Below are the maximum shift of a host atom and outward shift of the neighbours of 11 point defects in crystals that contain silicon. These were computed, not measured. We used Tersoff as run in LAMMPS 22 Jul 2025.

```
crystal  crystal structure                                                                                       defect  max. shift of a host atom (Å)  mean outward shift of neighbours (Å)
SiO2                    C2                                                   Si vacancy (site 1 of 2), cell of 35 atoms                            0.8                                -0.061
Si2Ge                   Cm                                                   Si vacancy (site 2 of 8), cell of 23 atoms                            0.8                                 0.165
Si15Ge                P3m1                                                 Si vacancy (site 13 of 15), cell of 47 atoms                            0.6                                -0.086
Si3Ge                 P3m1                                                   Si vacancy (site 7 of 9), cell of 35 atoms                            0.3                                 0.242
Si5Ge7                  Pm                                                   Ge vacancy (site 5 of 7), cell of 23 atoms                            0.3                                 0.142
Si9Ge                   Cm                                                   Si vacancy (site 7 of 9), cell of 29 atoms                            0.2                                 0.207
SiGe                P2_1/m  Ge vacancy (next to 3 Ge and 1 Si), +2% biaxial strain in the (001) plane, cell of 63 atoms                            0.2                                 0.178
Si7Ge                   Cm                                            Ge-on-Si antisite (site 7 of 7), cell of 32 atoms                            0.0                                 0.031
Si13Ge                  Cm                                           Ge-on-Si antisite (site 4 of 13), cell of 42 atoms                            0.0                                 0.035
Si3Ge2                 R3m                                           Si-on-Ge antisite (next to 4 Ge), cell of 40 atoms                            0.0                                -0.029
SiGe11                  Cm                                          Si-on-Ge antisite (site 11 of 11), cell of 24 atoms                            0.0                                -0.028
```

The outward shift of the neighbours was largest for the Si vacancy in Si3Ge (0.242 Å) and smallest for the Si vacancy in Si15Ge (-0.086 Å). Knowing the outward shift of the neighbours did not help to predict the maximum shift of a host atom here. The two were not clearly related.